**Calculated shear modulus and lattice parameter b across crystals of space group P1 that contain lead**

The table below lists the shear modulus and lattice parameter b of 13 crystals of space group P1 that contain lead, all calculated with PET-OMat-S in UPET 0.3.1.

| crystal | shear modulus (GPa) | b (Å) |
|---|---|---|
| SiGe10Pb | 32 | 6.12 |
| Si3Ge2SnPb2C4 | 35 | 6.13 |
| PtPb3P2 | 16 | 6.33 |
| Ba4SnPb3S8 | 14 | 6.35 |
| Ba4Sn3PbS8 | 11 | 6.35 |
| Si6PbC | 47 | 6.49 |
| Si4Ge6SnPb | 37 | 7.14 |
| Si3Ge5SnPb | 37 | 7.16 |
| La12Mg2InPb | 14 | 7.58 |
| SiPb11 | 8 | 7.81 |
| SiSn6Pb5 | 14 | 8.23 |
| SiGe2Pb | 26 | 8.49 |
| Si20Ge2SnPb | 50 | 8.84 |

For lattice parameter b, the extremes are Si20Ge2SnPb (8.84 Å), with the largest value, and SiGe10Pb (6.12 Å), with the smallest value. No clear pattern connects shear modulus with lattice parameter b across the table.